**The elastic constant C12 and elastic constant C11 of crystals that contain zirconium**

The table summarizes PET-MAD-S 1.6 results from UPET for the elastic constant C12 and elastic constant C11 of 14 crystals that contain zirconium.

| crystal | structure | C12 (GPa) | C11 (GPa) |
|---|---|---|---|
| Zr2W3N5 | P-6m2 | 178 | 467 |
| Zr4VC5 | R-3m | 121 | 423 |
| ZrGeO4 | I4_1/a | 173 | 408 |
| ZrTaNb2N4 | R3m | 160 | 358 |
| Zr6CN3 | R3 | 85 | 329 |
| Zr4SiC3 | P6_3/mmc | 109 | 311 |
| Zr6AlSiC4 | P-6m2 | 89 | 290 |
| ZrAs | rock salt | 29 | 265 |
| ZrSi5N8 | I-4 | 299 | 265 |
| ZrNbC | R3m | 123 | 236 |
| ZrTaSi2 | R-3m | 79 | 213 |
| ZrTe | WC type | 54 | 133 |
| ZrIn3 | Cu3Au type | 65 | 71 |
| ZrCdAu6Se6 | R3 | 24 | 45 |

The elastic constant C11 and the elastic constant C12 tend to rise together, with a higher elastic constant C11 generally accompanied by a higher elastic constant C12. Not every crystal follows this pattern. Compare Zr4VC5 and ZrSi5N8, whose elastic constant C11 values are 423 GPa and 265 GPa, respectively. Although the elastic constant C11 of Zr4VC5 is higher, its elastic constant C12 (121 GPa) is lower than that of ZrSi5N8 (299 GPa). The highest elastic constant C12 in the table belongs to ZrSi5N8 (299 GPa), and the lowest to ZrCdAu6Se6 (24 GPa). Of the crystals in the table, 4 contain nitrogen. Their mean elastic constant C12 is 180 GPa, against 87 GPa for the others.